## On the band gaps of crystals of space group I-42m

The following table lists 14 crystals of space group I-42m together with their band gaps, values that were obtained from PBE calculations carried out in Quantum ESPRESSO. Structural relaxation had been performed earlier with PBEsol, and the resulting crystal structures were used as they were. The mean atomic mass listed in the table is not a result of the calculations but follows directly from the chemical formula.

```
crystal     band gap (eV)  mean atomic mass (u)
CsKY2Cd2N4          0.279                  63.1
Ga2CdSe4            0.967                  81.1
ZrHf2TiO8           3.418                  52.0
ZrHf2NbO8           0.000                  55.8
ZrNb3O8             0.000                  41.5
BaRu2PbO6           0.000                  64.3
ZrAl2PbO6           1.976                  44.8
RbScRu2O6           0.000                  42.9
HfTi3O8             2.564                  37.5
ZnAg2SnS4           0.230                  66.0
NaLaHf2O6           4.201                  61.5
VAu4O4              0.000                 100.3
Zr2GeSnO8           2.595                  41.8
RbScTa2O6           0.000                  58.8
```

ZrNb3O8 and Zr2GeSnO8 have nearly the same mean atomic mass, 41.5 u and 41.8 u, yet their values of band gap differ clearly, at 0.000 eV and 2.595 eV. The mean atomic mass offers little guidance as to the band gap here, since the two show no clear connection across the table. For the 4 crystals that contain hafnium, the band gap averages 2.546 eV, whereas for the remaining crystals it averages 0.605 eV.

It is well established that PBE tends to give band gaps smaller than those found by measurement.